This table holds calculated values, not measured ones: the formation energy and mean nearest-neighbour distance of 19 crystals that contain molybdenum, obtained with PBEsol in GPAW 26.7.0.

| crystal | structure | formation energy (eV/atom) | mean nearest-neighbour distance (Å) |
|---|---|---|---|
| WMoO6 | P4mm | −2.069 | 1.8052 |
| MnMoB8 | P2/m | −0.243 | 1.8193 |
| CrMoB4 | P-6m2 | −0.463 | 1.8896 |
| Na2HfMoO6 | R3 | −2.445 | 2.0159 |
| CrMoN2 | P-3m1 | −0.629 | 2.0533 |
| AlMoN2 | Pmma | −0.672 | 2.0675 |
| TaMoSiC | R3m | −0.285 | 2.2624 |
| Ru3Mo3P2 | Pm | −0.168 | 2.4268 |
| NiMo2 | fluorite | 0.700 | 2.4620 |
| BaMoSe4 | I4_1/a | −0.757 | 2.4781 |
| IrMoSi | half-Heusler | −0.276 | 2.5128 |
| TiPtMo6 | Pm-3 | −0.118 | 2.5359 |
| Ti3MoSi3Ge | Pmm2 | −0.474 | 2.5523 |
| W3MoSi7Ge | Pm | −0.420 | 2.5913 |
| RuMo7 | Im-3m | 0.073 | 2.6970 |
| NbWMo2 | Heusler | −0.112 | 2.7406 |
| Ta2Nb3Mo | P-3m1 | −0.040 | 2.7853 |
| MoPb2 | P6_222 | 0.630 | 2.9480 |
| Hg7Mo | Fm-3m | 0.207 | 3.0681 |

As a tendency, the formation energy and the mean nearest-neighbour distance rise together in this table. MnMoB8 and BaMoSe4 go against this: with −0.243 eV/atom against −0.757 eV/atom, MnMoB8 has the higher formation energy, while its mean nearest-neighbour distance (1.8193 Å) is smaller than that of BaMoSe4 (2.4781 Å).

I should add that such calculations leave open whether each of these crystals can be made. Some of them exist only on paper.